# Results for crystals that contain aluminium, elastic constant C33, minimum optical phonon frequency and Young's modulus

Here are the calculated elastic constant C33, minimum optical phonon frequency and Young's modulus for 11 crystals that contain aluminium, obtained with PET-OMAD-S+D3(BJ) in UPET 0.3.1.

| crystal | structure | C33 (GPa) | min. optical phonon at Γ (cm⁻¹) | Young's modulus (GPa) |
|---|---|---|---|---|
| YAl2GaN4 | P-42m | 220 | 143.5 | 123 |
| ScAl2GaN4 | R-3m | 547 | 136.1 | 419 |
| AlAgSi2N4 | I-4 | 304 | 121.5 | 247 |
| Sc6AlN7 | R-3m | 448 | 101.7 | 406 |
| Sc2AlGaN4 | P3m1 | 206 | 101.6 | 158 |
| Sc2Al3InN6 | P-3m1 | 508 | 98.0 | 381 |
| Sc2AlIn2N5 | R3m | 409 | 87.9 | 299 |
| GaAlSb2 | I-42d | 79 | 55.7 | 72 |
| Al2SbAs | P3m1 | 123 | 38.0 | 76 |
| AlIn4As5 | R3m | 111 | 31.1 | 70 |
| Al2Ga5InS8 | P3m1 | 54 | 18.3 | 59 |

As a tendency, a higher minimum optical phonon frequency goes with a higher elastic constant C33. An exception is YAl2GaN4: its minimum optical phonon frequency is higher than that of Sc2Al3InN6 (143.5 cm⁻¹ against 98.0 cm⁻¹), yet its elastic constant C33 is lower (220 GPa against 508 GPa). The minimum optical phonon frequency of Sc6AlN7 is 101.7 cm⁻¹, that of Sc2AlGaN4 101.6 cm⁻¹, almost equal. Their elastic constants C33 differ clearly, 448 GPa against 206 GPa. Split the table by whether the crystals contain nitrogen: the 7 that do average 112.9 cm⁻¹ in minimum optical phonon frequency, the others 35.8 cm⁻¹. Whether each of these crystals can actually be made is not something these calculations show. Some are known only on paper.